A look at outward shift of the neighbours and defect formation energy in platinum vacancies

What follows are the calculated outward shift of the neighbours and defect formation energy of 8 platinum vacancies. The method was PET-OMat-S, and the program was UPET.

```
crystal   crystal structure                                                      defect  mean outward shift of neighbours (Å)  defect formation energy (eV)
YPt2Si2              P4/nmm                  Pt vacancy (5-fold site), cell of 29 atoms                                -0.240                          3.06
Hg4Pt                 Im-3m                                Pt vacancy, cell of 24 atoms                                -0.138                          0.73
Fe6NiPt               Fm-3m                                Pt vacancy, cell of 31 atoms                                -0.079                          2.52
MnPt7                 Fm-3m                  Pt vacancy (site 1 of 3), cell of 31 atoms                                -0.063                          0.77
Ni2Pt                  Immm                                Pt vacancy, cell of 26 atoms                                -0.062                          1.84
Pt8Si3Ge               P2/m  Pt vacancy (next to 1 Ge, 6 Pt and 3 Si), cell of 23 atoms                                -0.051                          1.44
Cu3Pt            Cu3Au type                                Pt vacancy, cell of 31 atoms                                -0.046                          1.32
NaPt2Se3             P6_3mc                  Pt vacancy (4-fold site), cell of 23 atoms                                 0.163                          1.63
```

In this table, the defect formation energy and the outward shift of the neighbours show no clear relation. Of all the crystals here, the Pt vacancy in YPt2Si2 has the highest defect formation energy, at 3.06 eV. The Pt vacancy in Hg4Pt has the lowest, at 0.73 eV.

The defects carry no charge. Their energies refer to atoms exchanged with the pure elements.